We calculated the bulk modulus and volume per atom of 12 crystals that contain tin using PBE+D3(BJ) as implemented in SIESTA, and the results are collected in the following table. The column of mean atomic masses is derived from the formulas and is not a result of the calculations.

```
crystal     structure  bulk modulus (GPa)  mean atomic mass (u)  volume per atom (Å³)
CsSnI2Cl         Pmmm               20.22                 108.2                41.645
Sr6SnPbO2       Fm-3m               47.99                  88.4                26.989
Sr3SnO          Pm-3m               48.52                  79.5                26.797
Ge2SnSe3S3       P31m               39.37                  66.3                22.315
ZnSn3O4          Pmm2               24.42                  60.7                17.610
MgSnN2           P3m1              111.70                  42.8                14.463
MgSnN2            R3m              114.11                  42.8                14.470
SiSnC2         P6_3mc              157.33                  42.7                13.287
KAgSnF6         F-43m               37.07                  42.2                19.298
Mg6SiGeSn        Imm2               55.24                  40.6                22.466
ZnAl2SnO6       P-3m1              111.08                  33.4                11.178
Li2SnF6         P-31m               62.94                  27.4                10.941
```

Across the table, the bulk modulus generally runs opposite to the volume per atom: where the volume per atom is larger, the bulk modulus is usually lower. For Sr3SnO and ZnSn3O4 the tendency does not hold. With 26.797 Å³, the volume per atom of Sr3SnO is larger than the 17.610 Å³ of ZnSn3O4, yet its bulk modulus, 48.52 GPa, is higher than 24.42 GPa. The highest bulk modulus in the table is found for SiSnC2, at 157.33 GPa, and the lowest for CsSnI2Cl, at 20.22 GPa. The present calculations say nothing about whether all of these crystals can be made, and some have so far been described only on paper.